The following 10 films that contain gallium were calculated with PBE. The program was GPAW 26.7.0. The table shows their minimum direct gap and ionisation energy. A prior relaxation with PBEsol provided the crystal structures.

```json
[
  {"crystal": "Ga2O3(10-11)", "crystal structure": "R-3c", "film": "4.1 Å", "minimum direct gap (eV)": 2.399, "ionisation energy (eV)": 7.0},
  {"crystal": "AlGaIn2P4(010)", "crystal structure": "Cm", "film": "8.0 Å", "minimum direct gap (eV)": 1.937, "ionisation energy (eV)": 5.4},
  {"crystal": "GaN(10-10)", "crystal structure": "wurtzite", "film": "8.3 Å", "minimum direct gap (eV)": 1.743, "ionisation energy (eV)": 5.7},
  {"crystal": "GaP(110)", "crystal structure": "–", "film": "10 Å, P at the surface", "minimum direct gap (eV)": 1.673, "ionisation energy (eV)": 5.3},
  {"crystal": "Al2GaP3(010)", "crystal structure": "Imm2", "film": "17.4 Å", "minimum direct gap (eV)": 1.664, "ionisation energy (eV)": 5.5},
  {"crystal": "Ga2AsN(010)", "crystal structure": "Cm", "film": "5.3 Å", "minimum direct gap (eV)": 1.419, "ionisation energy (eV)": 5.3},
  {"crystal": "Ga2InSb3(100)", "crystal structure": "Imm2", "film": "4.4 Å", "minimum direct gap (eV)": 1.386, "ionisation energy (eV)": 4.6},
  {"crystal": "GaInSb2(11-20)", "crystal structure": "P3m1", "film": "11.1 Å", "minimum direct gap (eV)": 0.880, "ionisation energy (eV)": 4.5},
  {"crystal": "Al2Ga3Sb5(100)", "crystal structure": "Imm2", "film": "8.7 Å", "minimum direct gap (eV)": 0.673, "ionisation energy (eV)": 4.5},
  {"crystal": "Ga5As3P2(100)", "crystal structure": "Imm2", "film": "5.9 Å", "minimum direct gap (eV)": 0.543, "ionisation energy (eV)": 5.1}
]
```

Crystals with a higher ionisation energy tend to have a larger minimum direct gap as well. The rule is not strict. Not every pair follows this. Ga5As3P2(100) has an ionisation energy of 5.1 eV, and GaInSb2(11-20) one of 4.5 eV. The minimum direct gap of Ga5As3P2(100) is smaller, however, at 0.543 eV compared with 0.880 eV.